Crystals of two elements and their computed Fermi velocity, elastic constant C11, shear modulus and transverse speed of sound

I calculated the Fermi velocity, elastic constant C11, shear modulus and transverse speed of sound of 9 crystals of two elements with PBE, using CP2K, and put the results in the table below.

| crystal | structure | mean Fermi velocity (×10⁵ m/s) | C11 (GPa) | shear modulus (GPa) | transverse speed of sound (km/s) |
|---|---|---|---|---|---|
| ScCd | CsCl type | 3.3 | 84.05 | 31.62 | 2.322 |
| TaMo | CsCl type | 7.6 | 380.13 | 79.83 | 2.420 |
| HfGe | rock salt | 4.8 | 269.41 | 48.99 | 2.175 |
| ZrHg3 | Cu3Au type | 3.7 | 100.96 | 26.07 | 1.415 |
| PtGe | CsCl type | 7.6 | 159.11 | 10.47 | 0.877 |
| TiAl3 | I4/mmm | 4.6 | 193.20 | 87.75 | 5.107 |
| MgZr3 | Cu3Au type | 2.5 | 118.99 | 40.37 | 2.727 |
| MnPd | P4/mmm | 6.8 | 190.44 | 50.50 | 2.403 |
| Ti3Hg | Cu3Au type | 2.1 | 162.58 | 48.65 | 2.459 |

TaMo has the highest elastic constant C11 in the table at 380.13 GPa, and ScCd has the lowest elastic constant C11 at 84.05 GPa. The elastic constant C11 and the shear modulus follow each other fairly well: a higher elastic constant C11 mostly means a higher shear modulus, with some exceptions. It doesn't hold for every pair. For PtGe I get an elastic constant C11 of 159.11 GPa and a shear modulus of 10.47 GPa, for ScCd an elastic constant C11 of 84.05 GPa and a shear modulus of 31.62 GPa, so PtGe has the higher elastic constant C11 but its shear modulus is lower. TiAl3 and MnPd have nearly the same elastic constant C11 (193.20 GPa and 190.44 GPa), but their shear modulus differs clearly: 87.75 GPa against 50.50 GPa.